### Lattice parameter b, mean nearest-neighbour distance and band gap of crystals of space group Cm that contain nitrogen

The table below lists the lattice parameter b, mean nearest-neighbour distance and band gap of 6 crystals of space group Cm that contain nitrogen, calculated with PBE+D3(BJ) in CP2K.

| crystal | b (Å) | mean nearest-neighbour distance (Å) | band gap (eV) |
|---|---|---|---|
| GaB5PN5 | 2.5004 | 1.525 | 0.00 |
| AlB5PN5 | 2.5073 | 1.521 | 0.00 |
| GaB3P2N2 | 2.5174 | 1.636 | 0.00 |
| InB5PN5 | 2.5310 | 1.551 | 0.00 |
| Al3BN4 | 2.9843 | 1.731 | 4.04 |
| Al5InN6 | 3.1692 | 1.904 | 2.66 |

The mean nearest-neighbour distance and the lattice parameter b tend to rise together: where the mean nearest-neighbour distance is larger, the lattice parameter b is usually larger too. An exception: GaB5PN5 has a larger mean nearest-neighbour distance than AlB5PN5 (1.525 Å and 1.521 Å), but the lattice parameter b of GaB5PN5, 2.5004 Å, is smaller than that of AlB5PN5, 2.5073 Å. For the 3 entries that contain aluminium, the lattice parameter b averages 2.8869 Å. For all other entries it averages 2.5163 Å.

The calculations leave open whether each of these crystals can be made. Some exist only on paper.